**Computed mean nearest-neighbour distance, longitudinal speed of sound and transverse speed of sound for crystals that contain niobium**

Here are 16 crystals that contain niobium, each with its mean nearest-neighbour distance, longitudinal speed of sound and transverse speed of sound. The numbers come from calculations with PET-OMAD-S, run in UPET 0.3.1.

| crystal | structure | mean nearest-neighbour distance (Å) | longitudinal speed of sound (km/s) | transverse speed of sound (km/s) |
|---|---|---|---|---|
| Sr2Nb2O7 | C2/m | 1.9628 | 5.28 | 2.4 |
| Nb4Se3S | P-6m2 | 2.5447 | 5.53 | 2.9 |
| YNb5VSn6 | Cmm2 | 2.8687 | 5.11 | 3.0 |
| TaNb3Si2C6 | P3m1 | 1.9892 | 6.80 | 3.3 |
| TaNbSi2C4 | P3m1 | 1.9538 | 6.80 | 3.3 |
| TaNbC2 | Pm | 2.1292 | 6.42 | 3.4 |
| Li2NbVO6 | R3 | 1.8411 | 6.42 | 3.5 |
| TaNbC2 | C2/c | 2.2081 | 6.56 | 3.6 |
| Nb4CN2 | I4/mmm | 2.1469 | 7.08 | 3.8 |
| LiNbO3 | R3c | 1.9162 | 6.57 | 3.8 |
| NbSiC2 | P6_3mc | 1.9524 | 7.74 | 3.9 |
| TiTaNbAl9 | Cm | 2.6953 | 6.76 | 4.2 |
| NbAl10W | R-3 | 2.7210 | 6.96 | 4.3 |
| NbAl5 | R-3c | 2.7487 | 7.28 | 4.5 |
| NbVN2 | P-6m2 | 2.1123 | 8.86 | 5.3 |
| YNbB4 | Pmmm | 2.0324 | 8.62 | 5.5 |

The longitudinal speed of sound and the transverse speed of sound mostly move together. A higher longitudinal speed of sound usually comes with a higher transverse speed of sound. TaNb3Si2C6 and TaNbC2 (C2/c) go against this tendency. TaNb3Si2C6 has the higher longitudinal speed of sound, 6.80 km/s against 6.56 km/s. Yet its transverse speed of sound is lower, 3.3 km/s against 3.6 km/s. At the top of the transverse speed of sound scale sits YNbB4, with 5.5 km/s. At the bottom sits Sr2Nb2O7, with 2.4 km/s.

A calculation does not prove that a crystal can be made. Some of the crystals here exist only on paper.